Table of Poisson's ratio, formation energy, bulk modulus and transverse speed of sound for crystals that contain lead

Below are 9 crystals that contain lead with their Poisson's ratio, formation energy, bulk modulus and transverse speed of sound. I computed every value in UPET 0.3.1 at the PET-OMAD-S level.

```
crystal              structure  Poisson's ratio  formation energy (eV/atom)  bulk modulus (GPa)  transverse speed of sound (km/s)
CsPbBr3       cubic perovskite            0.336                      -1.391                  20                              1.25
Ba3PbTe4                 Pm-3m            0.287                      -1.383                  32                              1.64
GeSn3Pb3                    Cm            0.331                       0.160                  36                              1.39
Sn2Pb2P2BrCl              P2/m            0.324                      -0.379                  43                              1.63
AgPb3               Cu3Au type            0.421                       0.121                  47                              0.83
Sn2Pb2Se3S              I4/mmm            0.303                      -0.485                  51                              1.80
CdPb3Se4                 Pm-3m            0.299                      -0.480                  51                              1.71
CuAg2Pb                 Pmn2_1            0.364                       0.154                  75                              1.42
Sc3PbB                   Pm-3m            0.168                      -0.554                  80                              3.39
```

The Poisson's ratio and the transverse speed of sound tend to run against each other: where the Poisson's ratio is higher, the transverse speed of sound is mostly lower. Compare Sn2Pb2Se3S with Ba3PbTe4. With 0.303 against 0.287, Sn2Pb2Se3S has a higher Poisson's ratio, yet its transverse speed of sound of 1.80 km/s is higher than the 1.64 km/s of Ba3PbTe4. The transverse speed of sound is highest for Sc3PbB, at 3.39 km/s, and lowest for AgPb3, at 0.83 km/s.